### Crystals with the antifluorite structure compared by electron–phonon coupling constant and Drude plasma energy

For 10 crystals with the antifluorite structure, the electron–phonon coupling constant and Drude plasma energy were computed at the r2SCAN level with the unnamed plane-wave code. The table gives the results.

| crystal | electron–phonon coupling λ | Drude plasma energy (eV) |
|---|---|---|
| Mg2Zn | 0.31 | 7.5 |
| Ir2Sb | 0.19 | 6.9 |
| In2Au | 0.41 | 7.6 |
| Ga2Au | 0.57 | 7.7 |
| Al2Au | 0.35 | 7.7 |
| Al2Cu | 0.27 | 8.1 |
| Al2Pt | 0.43 | 8.2 |
| Mg2Cd | 0.35 | 7.3 |
| Ga2Pt | 0.69 | 8.5 |
| Co2P | 0.16 | 6.0 |

The table shows a tendency for the Drude plasma energy to rise along with the electron–phonon coupling constant. In2Au and Al2Cu go against this tendency. In2Au has the larger electron–phonon coupling constant (0.41 against 0.27), yet its Drude plasma energy, 7.6 eV, is lower than that of Al2Cu, 8.1 eV. The electron–phonon coupling constant does not vary monotonically in the series Al2Au 0.35, Ga2Au 0.57, In2Au 0.41, in which only one element changes down a group. Of all entries, Ga2Pt has the largest electron–phonon coupling constant, 0.69, and Co2P the smallest, 0.16.